The table lists ionisation energy, electron affinity and band gap for 10 sheets that contain hafnium, all calculated with r2SCAN in GPAW 26.7.0. Structures were relaxed beforehand with PBE+D3(BJ).

```
crystal                     form  ionisation energy (eV)  electron affinity (eV)  band gap (eV)
HfTeS        parallel, S over Hf                    5.47                    5.24          0.233
Hf2TiSe6                2 layers                    5.56                    5.33          0.236
Hf3Te2SeS3              2 layers                    5.09                    4.80          0.288
HfSn3Se8            single layer                    6.11                    5.79          0.327
HfSe2       parallel, Se over Se                    5.79                    5.05          0.743
Hf2TiS6             single layer                    6.44                    5.62          0.823
HfSnSe4             single layer                    6.10                    5.19          0.902
HfS2                    3 layers                    6.64                    5.20          1.431
ZrHfS4              single layer                    6.69                    5.26          1.434
HfO2                    2 layers                    8.25                    2.99          5.254
```

Range of band gap: from 0.233 eV for HfTeS up to 5.254 eV for HfO2. There is a general tendency for a larger band gap to come with a higher ionisation energy.

An exception is Hf3Te2SeS3 against HfTeS. Its band gap is larger (0.288 eV against 0.233 eV), yet its ionisation energy is lower (5.09 eV against 5.47 eV). Those that contain selenium, 5 in number, average a band gap of 0.499 eV. For the other crystals the mean is 1.835 eV.